## Density, mean nearest-neighbour distance and formation energy of crystals that contain nickel

For 7 crystals that contain nickel, the following table gives the density, mean nearest-neighbour distance and formation energy as calculated with SevenNet-0 in SevenNet 0.13.0. The mean atomic mass is fixed by the formula, so it is not a calculated result like the rest.

```
crystal       structure  density (g/cm³)  mean atomic mass (u)  mean nearest-neighbour distance (Å)  formation energy (eV/atom)
Al3CoNiRu          P4mm            6.652                  49.9                                 2.51                     -0.7042
Ni2Ge              Pnma            8.843                  63.3                                 2.40                     -0.3274
TiAl2Ni          I4/mmm            4.692                  40.1                                 2.64                     -0.3455
Fe2CoNiPt3Rh       Pmm2           14.251                 114.7                                 2.60                     -0.0857
Nb5VNi2           P-4m2            8.222                  79.1                                 2.55                     -0.0300
NiPtSi2          Pmn2_1            9.334                  77.5                                 2.38                     -0.5992
Co3Ni3Ir            R3m           11.022                  77.9                                 2.49                      0.0791
```

No crystal here goes above the formation energy of Co3Ni3Ir, which is 0.0791 eV/atom, or below that of Al3CoNiRu, which is -0.7042 eV/atom. On the whole, crystals with a higher formation energy also have a higher mean atomic mass, though not every pair follows this. Not every crystal fits, though. Co3Ni3Ir has a higher formation energy than Fe2CoNiPt3Rh (0.0791 eV/atom against -0.0857 eV/atom), yet a lower mean atomic mass (77.9 u against 114.7 u).